## Density and mean nearest-neighbour distance across crystals of four elements

The values below are calculated with revPBE in VASP and cover the density and mean nearest-neighbour distance of 15 crystals of four elements. Unlike the other columns, the mean atomic mass comes directly from the formula rather than from the calculations.

| crystal | mean atomic mass (u) | density (g/cm³) | mean nearest-neighbour distance (Å) |
|---|---|---|---|
| SnPbBiSb (R3m) | 164 | 7.6 | 3.190 |
| Hg2PbSe2S (P-3m1) | 133 | 8.5 | 2.927 |
| SnPbBiAs (R3m) | 152 | 6.7 | 2.901 |
| Cu2HgSnS4 (I-4) | 72 | 5.3 | 2.398 |
| Cu2ZnSnS4 (I-4) | 55 | 4.3 | 2.368 |
| Mg2MoIN2 (P-6m2) | 50 | 5.1 | 2.348 |
| VSnPbC (Pmm2) | 97 | 6.7 | 2.266 |
| Sr3LiTaO6 (R-3c) | 50 | 5.5 | 2.183 |
| Sr3LiNbO6 (R-3c) | 42 | 4.7 | 2.182 |
| VGeSnC (Pmm2) | 64 | 5.4 | 2.153 |
| CaLaRu2O6 (Fm-3m) | 48 | 6.3 | 2.153 |
| CaLaTi2O6 (Fm-3m) | 37 | 5.0 | 2.137 |
| Sr2OsGeO6 (Fm-3m) | 53 | 7.1 | 2.109 |
| Y2GaInO6 (P-6m2) | 46 | 5.5 | 2.096 |
| ZrSi5Ge3C3 (Pm) | 40 | 4.2 | 2.078 |

Hg2PbSe2S has the highest density in the table (8.5 g/cm³), and ZrSi5Ge3C3 has the lowest density (4.2 g/cm³). A higher mean atomic mass largely goes together with a higher density, though not for every pair of crystals. Compared with Y2GaInO6, Cu2ZnSnS4 has a higher mean atomic mass (55 u against 46 u) but a lower density (4.3 g/cm³ against 5.5 g/cm³), contrary to the trend. Although the atoms of Cu2ZnSnS4 are heavier, it is the less dense of the two because they take up more room, with a volume per atom of 21.023 Å³ against 13.886 Å³ for Y2GaInO6. Since density is the mean atomic mass divided by the volume per atom, this difference in volume accounts for the result. The comparison of Cu2HgSnS4 with CaLaRu2O6 yields another exception. Here Cu2HgSnS4 shows the higher mean atomic mass, 72 u against 48 u, and nonetheless its density is lower, 5.3 g/cm³ against 6.3 g/cm³. CaLaRu2O6 has the lighter atoms, yet Cu2HgSnS4 has the lower density. This follows from the volumes per atom, 22.663 Å³ for Cu2HgSnS4 and 12.579 Å³ for CaLaRu2O6: dividing mass by volume per atom gives the lower density for Cu2HgSnS4. The 4 crystals that contain lead have a mean density of 7.4 g/cm³, and the others one of 5.3 g/cm³.